### Films with (100) faces and their calculated surface energy and mean nearest-neighbour distance

For 8 films with (100) faces, I computed the surface energy and mean nearest-neighbour distance with UPET 0.3.1 at the PET-OMat-S level, and the results are collected in the following table.

```
crystal,crystal structure,film,surface energy (J/m²),mean nearest-neighbour distance (Å)
Ba2Ca5(100),C2/m,6.6 Å,0.4,3.8762
TiW4(100),C2/m,6.4 Å,3.4,2.6052
TaWMo(100),Fmm2,6.4 Å,3.4,2.5983
CeCo2Si2(100),I4/mmm,5.8 Å,1.8,2.3923
GaAlP2(100),P-4m2,17.5 Å,0.8,2.3676
ZrO2(100),Pca2_1,5.3 Å,1.0,2.0191
CrMoO4(100),Cmmm,9.7 Å,1.8,1.9271
VO2(100),rutile,4.6 Å,1.0,1.8422
```

The mean nearest-neighbour distance ranges from 1.8422 Å for VO2(100) to 3.8762 Å for Ba2Ca5(100). Across this set, the surface energy gives no reliable indication of the mean nearest-neighbour distance.